What follows are the calculated band gaps of 11 crystals of four elements. The method was B3LYP, and the program was PySCF. The crystal structures were relaxed beforehand with r2SCAN. The mean atomic mass is not a computed result. It follows directly from each formula.

| crystal | structure | band gap (eV) | mean atomic mass (u) |
|---|---|---|---|
| AlGa2BP4 | Cm | 2.373 | 37.64 |
| AlGa2BAs4 | Cm | 1.816 | 59.62 |
| Al2Ga2SbAs3 | Cmm2 | 1.663 | 67.49 |
| CsSnIBr2 | P4/mmm | 1.507 | 107.67 |
| Cu2ZnSnS4 | I-4 | 1.506 | 54.93 |
| Ge3TeSeS | P3m1 | 1.390 | 76.09 |
| AlGaIn2As4 | P-42m | 1.383 | 78.25 |
| GeSnTeSe | Cm | 1.079 | 99.48 |
| Cd2SiGeAs4 | I-4 | 1.077 | 78.15 |
| Ge2Sn2TeSe3 | P4/mmm | 0.000 | 93.40 |
| Sn2Pb2TeSe3 | P4/mmm | 0.000 | 127.04 |

Look down the table, and a pattern appears. A higher mean atomic mass generally goes with a smaller band gap. CsSnIBr2 and Cd2SiGeAs4 go against this tendency. CsSnIBr2 has the higher mean atomic mass, 107.67 u against 78.15 u. Yet its band gap is larger, 1.507 eV against 1.077 eV. Split the table in two. The 4 crystals that contain selenium average 0.617 eV in band gap, and the remaining ones average 1.618 eV.